Calculations with PBE0 in VASP gave the band gap and density of the 13 crystals with the rock-salt structure shown below. The mean atomic mass follows directly from each formula and is not a calculated quantity.

| crystal | mean atomic mass (u) | band gap (eV) | density (g/cm³) |
|---|---|---|---|
| MoSe | 87.5 | 0.00 | 8.5 |
| EuS | 92.0 | 1.23 | 5.8 |
| SnO | 67.4 | 1.75 | 6.8 |
| AlCl | 31.2 | 2.05 | 1.8 |
| BaTe | 132.5 | 2.98 | 5.0 |
| BaS | 84.7 | 3.74 | 4.2 |
| CsH | 67.0 | 3.96 | 3.4 |
| NaI | 74.9 | 5.34 | 3.7 |
| SrO | 51.8 | 5.49 | 5.0 |
| RbBr | 82.7 | 6.17 | 3.3 |
| KBr | 59.5 | 6.28 | 2.7 |
| KCl | 37.3 | 7.18 | 1.9 |
| NaF | 21.0 | 9.20 | 2.8 |

The mean atomic mass and the density broadly increase together across the table. The trend does not hold for RbBr against SrO. Although RbBr has a higher mean atomic mass, 82.7 u compared with 51.8 u, its density of 3.3 g/cm³ is lower than the 5.0 g/cm³ of SrO. Density is the mean atomic mass over the volume per atom. The atoms of RbBr are heavier, but its volume per atom, 41.9 Å³, exceeds that of SrO, 17.2 Å³, by enough to make RbBr the less dense crystal. MoSe shows the highest density of the set, 8.5 g/cm³, and AlCl the lowest, 1.8 g/cm³.